Crystals that contain yttrium: mean nearest-neighbour distance, elastic constant C13 and formation energy

For 11 crystals that contain yttrium, the mean nearest-neighbour distance, elastic constant C13 and formation energy were calculated with MACE-MPA-0 using MACE 0.3.16, and the results are collected below.

```
crystal,mean nearest-neighbour distance (Å),C13 (GPa),formation energy (eV/atom)
YIn2BN4 (I4/mmm),1.8769,133,-0.045
YNbC2 (R-3m),2.3265,131,-0.467
YTaCu2Si4 (P4mm),2.5317,99,-0.351
LaYSc2O6 (P3m1),2.2289,99,-3.510
Y2ScGaN4 (R3m),2.3056,93,-1.289
Y2ScGaN4 (R-3m),2.2983,89,-1.304
YNbNi2Sn2 (R3m),2.5723,79,-0.485
Y2PTe2O (P-3m1),2.6590,66,-1.091
YMnBi2 (I4/mmm),3.0221,41,-0.281
NaYBi (I4/mmm),3.1086,11,-0.563
Cs2YAuI6 (P4/mmm),3.2053,3,-1.307
```

As a rule, the mean nearest-neighbour distance goes down as the elastic constant C13 goes up, though not in every case. YTaCu2Si4 does not fit this tendency. Its elastic constant C13 is higher than that of Y2ScGaN4 (R-3m) (99 GPa against 89 GPa), yet its mean nearest-neighbour distance is larger (2.5317 Å against 2.2983 Å). YIn2BN4 has the highest elastic constant C13 in the table, at 133 GPa, and Cs2YAuI6 the lowest, at 3 GPa. For the 3 crystals that contain nitrogen, the mean elastic constant C13 is 105 GPa, while the other crystals average 66 GPa.